Films with (010) faces, calculated ionisation energy, electron affinity and surface energy

GPAW calculations with PBEsol gave the ionisation energy, electron affinity and surface energy of the 14 films with (010) faces tabulated below.

| crystal | crystal structure | film | ionisation energy (eV) | electron affinity (eV) | surface energy (J/m²) |
|---|---|---|---|---|---|
| IrAs2(010) | P2_1/c | 6.1 Å | 5.0 | 4.59 | 1.48 |
| ScInN2(010) | Pmmn | 4.6 Å | 4.2 | 2.87 | 1.04 |
| Al3InAs4(010) | Cm | 6.1 Å | 5.3 | 4.99 | 0.77 |
| Al2Ga3Sb3As2(010) | Cm | 8.4 Å | 4.9 | 4.12 | 0.62 |
| Ta2S5(010) | Pmmn | 7.3 Å | 5.4 | 5.35 | 0.61 |
| Ga3InAs4(010) | Cm | 6.1 Å | 5.3 | 4.47 | 0.59 |
| AlGaInSb3(010) | Cm | 6.6 Å | 4.7 | 4.72 | 0.53 |
| ZrTiO4(010) | P2_1/m | 3.8 Å | 7.6 | 3.51 | 0.46 |
| Na2SO4(010) | Fddd | 7.3 Å | 6.3 | 2.03 | 0.45 |
| Bi3SbTe3S3(010) | Cm | 6.3 Å | 5.0 | 4.23 | 0.34 |
| InTe(010) | C2/m | 8.8 Å | 5.0 | 4.48 | 0.28 |
| GaAgTeSe(010) | Cc | 4.3 Å | 5.7 | 3.76 | 0.28 |
| Na3AlGeSe(010) | Ima2 | 6.9 Å | 2.7 | 2.11 | 0.27 |
| RbTlTe(010) | Pnma | 5.1 Å | 2.9 | 1.39 | 0.18 |

The ionisation energy ranges from 2.7 eV for Na3AlGeSe(010) to 7.6 eV for ZrTiO4(010). The ionisation energy and the electron affinity show no clear relation in this table.